**Calculated values: density and mean nearest-neighbour distance of crystals that contain antimony**

This table covers 10 crystals that contain antimony. Their density and mean nearest-neighbour distance were obtained from calculations with rev-vdW-DF2 in CP2K. The column for mean atomic mass reflects only the formula of each crystal, not any calculated property.

| crystal | mean atomic mass (u) | density (g/cm³) | mean nearest-neighbour distance (Å) |
|---|---|---|---|
| Ge2BiSbTe5 (Cm) | 124 | 6.2 | 2.889 |
| Na3SbS4 (I-43m) | 40 | 2.9 | 2.594 |
| Sb2O5 (Cmcm) | 46 | 5.2 | 2.028 |
| Y2Pt2BiSb (R3m) | 150 | 10.0 | 2.859 |
| Sb2Te2S (R3m) | 106 | 5.8 | 2.962 |
| GaGe2SbTe5 (Cm) | 108 | 6.0 | 2.838 |
| Al3Ga2Sb5 (Imm2) | 83 | 4.6 | 2.691 |
| TaSbBr (P3m1) | 128 | 8.8 | 2.776 |
| ScGeSbSe4 (I-4m2) | 79 | 5.1 | 2.753 |
| Al4SbAs2P (Pmm2) | 51 | 3.5 | 2.487 |

Crystals with a higher density generally have a higher mean atomic mass as well. One departure from the trend concerns Sb2O5 and Al3Ga2Sb5. The density is 5.2 g/cm³ for Sb2O5 and 4.6 g/cm³ for Al3Ga2Sb5, while the mean atomic mass is 46 u and 83 u respectively, so the mean atomic mass of Sb2O5 is lower. The lower density of Al3Ga2Sb5 compared with Sb2O5 follows entirely from its larger volume per atom, 30.123 Å³ against 14.760 Å³, which outweighs its heavier atoms. Y2Pt2BiSb shows the highest density in the table (10.0 g/cm³), while Na3SbS4 shows the lowest density (2.9 g/cm³).